This page collects 8 films that contain vanadium together with their maximum atomic spin moment and electron affinity, which we calculated with PBEsol using the unnamed code.

<table>
<tr><th>crystal</th><th>crystal structure</th><th>film</th><th>max. spin moment of an atom (μB)</th><th>electron affinity (eV)</th></tr>
<tr><td>V2Mn2O7(110)</td><td>C2/m</td><td>5.0 Å</td><td>3.8</td><td>4.9</td></tr>
<tr><td>CsVBr3(11-20)</td><td>P6_3/mmc</td><td>7.5 Å</td><td>2.4</td><td>2.7</td></tr>
<tr><td>Li10V3Al5Co2O20(100)</td><td>–</td><td>10 Å, Co at the surface</td><td>2.3</td><td>3.5</td></tr>
<tr><td>Li2VAlO4(100)</td><td>Pmmn</td><td>6.1 Å</td><td>1.4</td><td>2.4</td></tr>
<tr><td>NbVO4(110)</td><td>I4_1md</td><td>4.7 Å</td><td>1.3</td><td>5.0</td></tr>
<tr><td>VTl2CS(11-20)</td><td>P-6m2</td><td>3.5 Å</td><td>0.8</td><td>3.3</td></tr>
<tr><td>MgVO3(010)</td><td>Cmcm</td><td>15.2 Å</td><td>0.8</td><td>3.8</td></tr>
<tr><td>Hf2VSi3C6(11-20)</td><td>–</td><td>10 Å, V at the surface</td><td>0.5</td><td>4.4</td></tr>
</table>

The largest electron affinity in the table belongs to NbVO4(110) (5.0 eV), and the smallest to Li2VAlO4(100) (2.4 eV). In this table the maximum atomic spin moment and the electron affinity show no clear relation to each other.